# Crystals of space group R-3m: basal-plane Drude plasma energy and density

Listed below are the basal-plane Drude plasma energy and density of 10 crystals of space group R-3m, as calculated in Quantum ESPRESSO 7.5 with PBEsol. Whereas the other quantities were calculated, the mean atomic mass is fixed by the chemical formula.

```
crystal  basal-plane Drude plasma energy (eV)  density (g/cm³)  mean atomic mass (u)
Li3Al2                                    5.5              1.6                 14.96
Al3Ni                                     6.5              4.1                 34.91
Sc2SeS                                    4.6              4.6                 50.24
AlInP2                                    5.2              4.7                 50.94
GaInP2                                    7.0              5.6                 61.62
AlNi                                      5.4              5.8                 42.84
MgAg                                      8.0              6.1                 66.09
CoRh                                      8.0             10.9                 80.92
NiPt                                      7.5             16.2                126.89
NiIr                                      7.7             16.8                125.46
```

- A tendency can be observed for the density to be higher in crystals whose basal-plane Drude plasma energy is higher, though not without exceptions.
- Compared with Sc2SeS, Li3Al2 has the higher basal-plane Drude plasma energy (5.5 eV against 4.6 eV) and nevertheless the lower density (1.6 g/cm³ against 4.6 g/cm³), contrary to the tendency.
- The mean basal-plane Drude plasma energy is 5.7 eV for the 4 crystals that contain aluminium and 7.1 eV for those that do not.